## Calculated values of bulk modulus and isotopically pure lattice thermal conductivity at 300 K across crystals that contain phosphorus

Using PET-OMat-S as implemented in UPET, we computed the bulk modulus and isotopically pure lattice thermal conductivity at 300 K of 6 crystals that contain phosphorus. The table below summarizes these values.

| crystal | structure | bulk modulus (GPa) | lattice thermal conductivity at 300 K, single isotopes (W/(m K)) |
|---|---|---|---|
| Ba2PI | R-3m | 23.64 | 1.3 |
| In6Sb5P | Pmm2 | 39.47 | 6.7 |
| AlGa2Sb2P | I-4m2 | 52.33 | 17.2 |
| Mg3P2 | P-3m1 | 61.72 | 2.4 |
| Al2GaAsP2 | Cm | 73.40 | 31.7 |
| Al2InP3 | P3m1 | 73.63 | 31.1 |

The highest bulk modulus in the table belongs to Al2InP3 (73.63 GPa), and the lowest belongs to Ba2PI (23.64 GPa). The bulk modulus and the isotopically pure lattice thermal conductivity at 300 K largely move together, so a higher bulk modulus mostly comes with a higher isotopically pure lattice thermal conductivity at 300 K.

Compare Mg3P2 with In6Sb5P. The bulk modulus is higher for Mg3P2 (61.72 GPa against 39.47 GPa), but the isotopically pure lattice thermal conductivity at 300 K of Mg3P2 is lower (2.4 W/(m K) against 6.7 W/(m K)). The 3 crystals that contain aluminium have a mean bulk modulus of 66.45 GPa, while the others average 41.61 GPa.